Using r2SCAN+rVV10 as implemented in the unnamed plane-wave code, the density, band gap, lattice parameter b and volume per atom were computed for 12 crystals of space group C2/m that contain tellurium. The table summarizes these values.

| crystal | density (g/cm³) | band gap (eV) | b (Å) | volume per atom (Å³) |
|---|---|---|---|---|
| SnBiSbTe4 | 6.825 | 0.540 | 4.37 | 33.360 |
| As2Te3 | 6.060 | 0.533 | 4.02 | 29.189 |
| Sb2As4Te8S | 6.106 | 0.295 | 4.07 | 28.938 |
| Sb4Te3S3 | 5.474 | 0.000 | 4.09 | 29.303 |
| WMoTe4 | 8.511 | 0.940 | 3.54 | 25.696 |
| Ga4Te3S3 | 5.239 | 0.000 | 3.65 | 24.023 |
| In4Sb2Te8S | 6.238 | 0.000 | 4.20 | 31.155 |
| In4Te3S3 | 5.598 | 0.000 | 3.96 | 27.832 |
| GeSnBi4Te8 | 7.284 | 0.719 | 4.37 | 33.352 |
| As4Te3S3 | 5.183 | 0.000 | 3.84 | 24.945 |
| Zr2TiTe6 | 6.172 | 0.000 | 3.92 | 29.770 |
| Bi4Sb2Te8S | 7.094 | 0.421 | 4.31 | 33.273 |

The lattice parameter b and the volume per atom tend to rise together: most crystals with a larger lattice parameter b also have a larger volume per atom. A case that does not fit is that of Sb2As4Te8S and Zr2TiTe6. The lattice parameter b is 4.07 Å for Sb2As4Te8S and 3.92 Å for Zr2TiTe6, and the volume per atom is 28.938 Å³ and 29.770 Å³, so the crystal with the larger lattice parameter b here has the smaller volume per atom.